# Distance to the site's neighbours, change in volume per atom, substitution energy and density of states near the Fermi level, calculated for zinc-doped crystals that contain tin

Calculated values of distance to the site's neighbours, change in volume per atom, substitution energy and density of states near the Fermi level are given for 7 zinc-doped crystals that contain tin. The calculations used r2SCAN in the unnamed plane-wave code.

```
crystal        crystal structure                      defect  mean distance to neighbours (Å)  change in volume (%)  substitution energy (eV)  DOS within 0.4 eV of the Fermi level (states/eV per atom)
CdCu2SnTe2Se2               Fmm2  Zn-doped, cell of 32 atoms                             2.58                   1.5                    -0.248                                                       0.21
Cu3Sn                   P6_3/mmc  Zn-doped, cell of 24 atoms                             2.63                  -2.4                    -0.161                                                       0.27
La3Co4Sn13                 Pm-3n  Zn-doped, cell of 40 atoms                             3.25                  -0.7                     0.099                                                       0.37
GaCu6Sn                    P-6m2  Zn-doped, cell of 48 atoms                             2.65                  -0.2                     0.128                                                       0.27
NiCuPd4Sn2                  Pmmm  Zn-doped, cell of 32 atoms                             2.76                   1.2                     0.147                                                       0.43
AuSn                   NiAs type  Zn-doped, cell of 32 atoms                             2.83                  -0.4                     0.295                                                       0.32
LiPd2Sn                  Heusler  Zn-doped, cell of 32 atoms                             2.68                   0.4                     0.418                                                       0.38
```

As a tendency, a higher substitution energy goes with a higher density of states near the Fermi level. For Zn-doped GaCu6Sn and Zn-doped La3Co4Sn13 the order is different: Zn-doped GaCu6Sn has the higher substitution energy (0.128 eV versus 0.099 eV), while its density of states near the Fermi level (0.27 states/eV per atom) is lower than that of Zn-doped La3Co4Sn13 (0.37 states/eV per atom). Of all the entries, Zn-doped NiCuPd4Sn2 has the highest density of states near the Fermi level, at 0.43 states/eV per atom. The lowest density of states near the Fermi level, 0.21 states/eV per atom, is found for Zn-doped CdCu2SnTe2Se2.

Energies are given for neutral defects, taking the pure elements as the source and sink of atoms.